## Effective electron mass and minimum direct gap computed for crystals that contain oxygen

Below are calculated values of the effective electron mass and minimum direct gap for 7 crystals that contain oxygen, obtained with AM05 in SIESTA. All structures were relaxed with PBEsol before these calculations. The mean atomic mass needs no calculation, as it follows from the formula alone.

```
crystal	mean atomic mass (u)	electron mass (mₑ)	minimum direct gap (eV)
AlInO3 (R3c)	38.0	0.3	2.4
Mg2SiSnO6 (Cc)	29.1	0.4	2.3
Ti2N2O (Cmc2_1)	27.9	0.9	2.2
Mg2ZrTiO6 (Fm-3m)	28.4	0.3	1.2
MgZn7O8 (Amm2)	38.1	0.2	1.1
Sr2ScNbO6 (P4/mmm)	40.9	0.4	0.9
Zn7CdO8 (Amm2)	43.6	0.1	0.6
```

At one end of the range sits AlInO3, whose minimum direct gap is 2.4 eV, and at the other end sits Zn7CdO8, with 0.6 eV. The minimum direct gap tends to run against the mean atomic mass, being smaller for most crystals whose mean atomic mass is higher. AlInO3 and Ti2N2O run against this tendency. Although the mean atomic mass of AlInO3 is higher, 38.0 u as against 27.9 u, its minimum direct gap (2.4 eV) is larger than that of Ti2N2O (2.2 eV).